**Results for crystals that contain oxygen: volume per atom and density**

I ran PBEsol calculations in VASP 6.6.1 for 12 crystals that contain oxygen, and the table gives their volume per atom and density. Mean atomic masses are taken from the formulas and are not calculated results.

| crystal | structure | volume per atom (Å³) | mean atomic mass (u) | density (g/cm³) |
|---|---|---|---|---|
| SiO2 | I4/mmm | 17.65 | 20.0 | 1.9 |
| OF2 | fluorite | 9.59 | 18.0 | 3.1 |
| SiO2 | P4_2/mnm | 7.86 | 20.0 | 4.2 |
| Al7GaO12 | P1 | 8.70 | 22.5 | 4.3 |
| TiO2 | Pbcn | 10.15 | 26.6 | 4.4 |
| NaCrO2 | R-3m | 10.14 | 26.7 | 4.4 |
| LiLaSO | P4/nmm | 17.01 | 48.5 | 4.7 |
| La2Bi2S4OF | P-4m2 | 21.35 | 85.9 | 6.7 |
| RhO2 | fluorite | 9.48 | 45.0 | 7.9 |
| Ag5Pb2O6 | P-31m | 14.97 | 80.7 | 9.0 |
| PbO | P6_3/mmc | 20.38 | 111.6 | 9.1 |
| PbO | Pbcm | 19.25 | 111.6 | 9.6 |

- Crystals with a higher mean atomic mass mostly have a larger volume per atom as well.
- The tendency does not hold for RhO2 and SiO2 (I4/mmm). With 45.0 u against 20.0 u, RhO2 has the higher mean atomic mass, but its volume per atom, 9.48 Å³, is smaller than that of SiO2 (I4/mmm), 17.65 Å³.
- At the top of the volume per atom range is La2Bi2S4OF with 21.35 Å³, and at the bottom is SiO2 (P4_2/mnm) with 7.86 Å³.